The values in this table are density and mean nearest-neighbour distance for 9 crystals of space group R3m that contain carbon, calculated in the unnamed plane-wave code at the r2SCAN+SOC level.

```
crystal  density (g/cm³)  mean nearest-neighbour distance (Å)
MoSiC2             5.296                                 1.93
Ti7TaC4            5.822                                 2.10
Ti7NbC4            4.894                                 2.10
V2GaC              6.489                                 2.18
HfTaCN            14.021                                 2.23
ZrHfCN             9.977                                 2.30
Ta2GaC            13.046                                 2.33
Nb2GaC             7.709                                 2.34
Hf2InC            11.434                                 2.48
```

If you compare mean nearest-neighbour distances and densities, the crystals with the larger mean nearest-neighbour distances mostly also have the higher densities. Nb2GaC and HfTaCN are a case where the trend breaks. Although Nb2GaC has the larger mean nearest-neighbour distance, at 2.34 Å versus 2.23 Å, its density is lower, at 7.709 g/cm³ versus 14.021 g/cm³. Of all the entries, HfTaCN comes out with the highest density (14.021 g/cm³) and Ti7NbC4 with the lowest (4.894 g/cm³).